The data cover 6 crystals of space group P-4m2. Their effective hole mass and minimum direct gap were computed in CP2K at the PBEsol level. The structures used here come from an earlier relaxation with r2SCAN. The column with the mean atomic mass comes from the formula alone.

| crystal | hole mass (mₑ) | minimum direct gap (eV) | mean atomic mass (u) |
|---|---|---|---|
| ScNbO4 | 1.274 | 2.091 | 33.6 |
| LaNbO4 | 6.147 | 2.061 | 49.3 |
| YNbO4 | 1.338 | 2.033 | 41.0 |
| LuNbO4 | 1.431 | 1.884 | 55.3 |
| Al3AsP2 | 0.321 | 1.406 | 36.3 |
| B2PN | 0.309 | 1.175 | 16.7 |

As a rule, a larger effective hole mass comes with a higher mean atomic mass. The trend is clear but not strict. ScNbO4 and Al3AsP2 go against this tendency. ScNbO4 has the larger effective hole mass of the two (1.274 mₑ against 0.321 mₑ). Yet its mean atomic mass is lower (33.6 u against 36.3 u). Consider the series ScNbO4 1.274 mₑ, YNbO4 1.338 mₑ, LaNbO4 6.147 mₑ. One element moves down its group, and the effective hole mass rises at every step.